### Formation energy and mean nearest-neighbour distance of crystals of three elements

The table below lists the formation energy and mean nearest-neighbour distance of 8 crystals of three elements, as calculated with MACE-MPA-0 in MACE.

| crystal | formation energy (eV/atom) | mean nearest-neighbour distance (Å) |
|---|---|---|
| Hf4C3N (R-3m) | −1.270 | 2.282 |
| Al2AsP (Pmn2_1) | −0.558 | 2.401 |
| ScGaN2 (C2/m) | −0.965 | 2.146 |
| Mg7ZnS8 (P3m1) | −1.350 | 2.432 |
| ZrTi7Si8 (Pmmm) | −0.530 | 2.605 |
| Ge3Sn2C3 (P3m1) | 0.599 | 1.992 |
| Y2Hf2O7 (C2/m) | −3.671 | 2.026 |
| Ga2InP3 (P3m1) | −0.333 | 2.416 |

No consistent relation between the mean nearest-neighbour distance and the formation energy can be seen in these data. Among the crystals listed, Ge3Sn2C3 has the highest formation energy, at 0.599 eV/atom, and Y2Hf2O7 the lowest, at −3.671 eV/atom.